### Computed Fermi velocity and density of states near the Fermi level for elemental crystals

The values in the table below are the Fermi velocity and density of states near the Fermi level of 6 elemental crystals, calculated with AM05 using Quantum ESPRESSO. For the structures, I took the ones previously relaxed with PBE.

| crystal | mean Fermi velocity (×10⁵ m/s) | DOS within 0.2 eV of the Fermi level (states/eV per atom) |
|---|---|---|
| Ti (hcp) | 2.71 | 1.09 |
| Au (C2/m) | 13.64 | 0.29 |
| Ag (fcc) | 13.83 | 0.28 |
| Au (bcc) | 13.60 | 0.30 |
| Ag (C2/m) | 13.85 | 0.27 |
| K (hcp) | 7.96 | 0.74 |

No crystal in the table has a Fermi velocity above that of Ag (C2/m), which is 13.85 ×10⁵ m/s, or below that of Ti, which is 2.71 ×10⁵ m/s. The order by Fermi velocity is the exact reverse of the order by density of states near the Fermi level for every crystal in the table.